**Effective electron mass, effective hole mass and minimum direct gap for a set of crystals of three elements**

This table holds calculated effective electron mass, effective hole mass and minimum direct gap for 9 crystals of three elements. The method is LAK, the program VASP. The structures were relaxed beforehand with r2SCAN. The mean atomic mass follows directly from each formula.

```
crystal,structure,mean atomic mass (u),electron mass (mₑ),hole mass (mₑ),minimum direct gap (eV)
Ba2CdO3,Pnma,72.51,0.399,2.17,2.8
Y5GaN6,Amm2,49.86,0.347,0.43,1.3
B5Sb3As2,Imm2,56.92,0.308,0.23,1.2
Mg2Cd3Te5,R3m,102.38,0.144,0.34,1.8
Si2Ge3Sn,Pmn2_1,65.46,0.290,0.22,0.5
Sc5GaN6,Amm2,31.55,0.555,0.40,2.2
Zr2TiO6,P-3m1,36.26,2.151,0.74,2.6
Si5Ge6Sn,Cm,57.91,0.291,0.17,0.8
GaAlSb2,Cm,85.06,0.132,0.17,0.9
```

As a rule, where the minimum direct gap is larger, the effective hole mass is larger too. Against this tendency, GaAlSb2 has a larger minimum direct gap than Si2Ge3Sn (0.9 eV against 0.5 eV) and yet a smaller effective hole mass (0.17 mₑ against 0.22 mₑ).